## Ionisation energy, minimum direct gap and surface energy of films with (100) faces

The table below lists the ionisation energy, minimum direct gap and surface energy of 14 films with (100) faces, all calculated with r2SCAN in GPAW.

```
crystal          crystal structure    film  ionisation energy (eV)  minimum direct gap (eV)  surface energy (J/m²)
BaTeS2(100)                P-42_1m  14.4 Å                    5.47                      1.5                  0.358
Cd3TeSeS(100)                 Imm2   6.5 Å                    5.58                      1.6                  0.368
InI(100)                      Cmcm   9.5 Å                    5.41                      2.0                  0.136
AlGa2Sb2As(100)               Imm2   8.6 Å                    4.91                      0.8                  0.629
Al2InP3(100)                  Imm2   4.0 Å                    6.11                      2.6                  0.735
TiGeO4(100)                  I-4m2   7.4 Å                    7.59                      3.5                  0.918
Zn2CdS3(100)                Cmc2_1  17.8 Å                    6.48                      2.5                  0.466
Cd2TeSe(100)                Pmn2_1   4.4 Å                    5.95                      2.6                  0.242
Mg4HgTe5(100)                  I-4  20.4 Å                    5.79                      2.1                  0.531
AlIn2As3(100)                I-4m2  10.5 Å                    5.20                      1.3                  0.665
Zn3TeSeS(100)                 Imm2   6.1 Å                    5.50                      2.0                  0.412
Al2O3(100)                    C2/m  11.6 Å                    7.23                      5.5                  0.778
HfSiO4(100)                P-42_1m   6.7 Å                    8.14                      4.0                  0.768
BPS4(100)                      I-4   7.9 Å                    5.78                      2.4                  0.631
```

The highest ionisation energy in this table is that of HfSiO4(100), 8.14 eV, while the lowest is that of AlGa2Sb2As(100), 4.91 eV. There is a tendency here: the larger the minimum direct gap, the higher the ionisation energy. It does not hold for every pair. Compared with Cd3TeSeS(100), InI(100) has the larger minimum direct gap (2.0 eV against 1.6 eV), yet its ionisation energy of 5.41 eV is lower than the 5.58 eV of Cd3TeSeS(100).